Computed maximum atomic spin moment, defect formation energy and gap between filled and empty levels for point defects in crystals that contain sulfur

The table reports maximum atomic spin moment, defect formation energy and gap between filled and empty levels for 8 point defects in crystals that contain sulfur. These values were not measured but calculated, with PBE in VASP.

| crystal | crystal structure | defect | max. spin moment of an atom (μB) | defect formation energy (eV) | gap between filled and empty levels (eV) |
|---|---|---|---|---|---|
| ZnHgS2 | R3m | S-on-Hg antisite, cell of 28 atoms | 0.589 | 2.450 | 0.43 |
| NaS2 | I-42d | Na vacancy (4-fold site), cell of 23 atoms | 0.081 | 2.701 | 0.00 |
| NbTl3Se2S2 | Fmm2 | S-on-Tl antisite (6-fold site), cell of 32 atoms | 0.224 | 1.658 | 0.05 |
| MnSO4 | Cmcm | S interstitial, cell of 37 atoms | 4.528 | 3.120 | 1.38 |
| Mg6ZnS7 | R-3m | S-on-Mg antisite (site 3 of 3), cell of 42 atoms | 0.693 | 5.766 | 0.20 |
| HfTiS4 | Pc | S vacancy (site 4 of 4), cell of 23 atoms | 0.589 | 1.946 | 0.00 |
| LiAlS2 | P3m1 | Li vacancy, cell of 35 atoms | 0.153 | 3.233 | 0.00 |
| NaLiS2 | P3m1 | S-on-Li antisite (site 2 of 4), cell of 48 atoms | 0.329 | 3.732 | 0.00 |

Crystals with a larger gap between filled and empty levels tend to have a larger maximum atomic spin moment as well. An exception to this tendency is provided by the S-on-Tl antisite in NbTl3Se2S2 and the S vacancy in HfTiS4: the S-on-Tl antisite in NbTl3Se2S2 has the larger gap between filled and empty levels of the two (0.05 eV against 0.00 eV), yet its maximum atomic spin moment (0.224 μB) is smaller than that of the S vacancy in HfTiS4 (0.589 μB).

The defects are treated as neutral, and their energies refer to atoms exchanged with the pure elements.